Calculated Debye temperature and mean nearest-neighbour distance of crystals that contain tin

Calculations with PBEsol in the unnamed code yield the Debye temperature and mean nearest-neighbour distance of the 13 crystals that contain tin in the table.

| crystal | elastic Debye temperature (K) | mean nearest-neighbour distance (Å) |
|---|---|---|
| Si3Ge4SnC8 (Fmm2) | 776.6 | 1.9411 |
| Si4SnC (P1) | 519.1 | 2.0280 |
| Si9GeSn2 (P31m) | 430.0 | 2.3979 |
| Si3Sn (R3m) | 401.3 | 2.4263 |
| ZrTiSn2O6 (R3m) | 378.8 | 2.0012 |
| FeSn (CsCl type) | 309.1 | 2.6705 |
| SnPb3S4 (Cmmm) | 240.7 | 2.9128 |
| SnPb3S4 (Pm-3m) | 239.7 | 2.9349 |
| SnPb5Se2S4 (Cmmm) | 224.3 | 2.9310 |
| Sn2TeS3 (R-3m) | 223.3 | 2.6393 |
| InAuPd2Sn (P3m1) | 218.6 | 2.6762 |
| SnPb6Te7 (R-3m) | 190.9 | 3.2048 |
| PtSnTe4 (Imma) | 140.9 | 2.7255 |

Where the mean nearest-neighbour distance is larger, the Debye temperature is mostly lower. The tendency does not hold for SnPb3S4 (Cmmm) and Sn2TeS3: the mean nearest-neighbour distance of SnPb3S4 (Cmmm) is larger (2.9128 Å against 2.6393 Å), but its Debye temperature, 240.7 K, is higher than that of Sn2TeS3, 223.3 K. Of the crystals listed, SnPb6Te7 has the largest mean nearest-neighbour distance, at 3.2048 Å, and Si3Ge4SnC8 the smallest mean nearest-neighbour distance, at 1.9411 Å.